### Data for crystals of space group I4/mcm: elastic constant C44, lattice parameter a, elastic constant C12 and Young's modulus

The 12 crystals of space group I4/mcm below are listed with their elastic constant C44, lattice parameter a, elastic constant C12 and Young's modulus, computed by MACE-MPA-0 in MACE.

```
crystal    C44 (GPa)  a (Å)  C12 (GPa)  Young's modulus (GPa)
Th2AlH4        59.40  7.591         56                    149
Th2GaH4        52.91  7.538         60                    142
Ca3TiO5        28.55  6.610         44                    101
CaOsS3          8.48  5.988         87                     83
Th2Pd          30.78  7.325         77                     70
BaCu2B2O6       4.82  9.161         87                     59
KInS2           9.18  7.936         15                     35
Ba5Si3         13.78  8.514         20                     32
RbInS2          8.49  8.183         12                     30
CsInS2          7.14  8.525         10                     28
InTlTe2        10.10  8.732         16                     26
Ba2Mg           4.90  8.887          9                     11
```

In the series KInS2 15 GPa, RbInS2 12 GPa, CsInS2 10 GPa, only one element changes, descending its group, and the elastic constant C12 falls at every step. The table shows a broad positive relation between Young's modulus and elastic constant C12: a higher Young's modulus usually accompanies a higher elastic constant C12. The trend does not hold for Th2AlH4 relative to BaCu2B2O6: Young's modulus 149 GPa against 59 GPa, elastic constant C12 56 GPa against 87 GPa. The crystal with the higher Young's modulus thus has the lower elastic constant C12. Averaged over the 4 crystals that contain indium, the elastic constant C12 is 13 GPa. The average over the others is 55 GPa.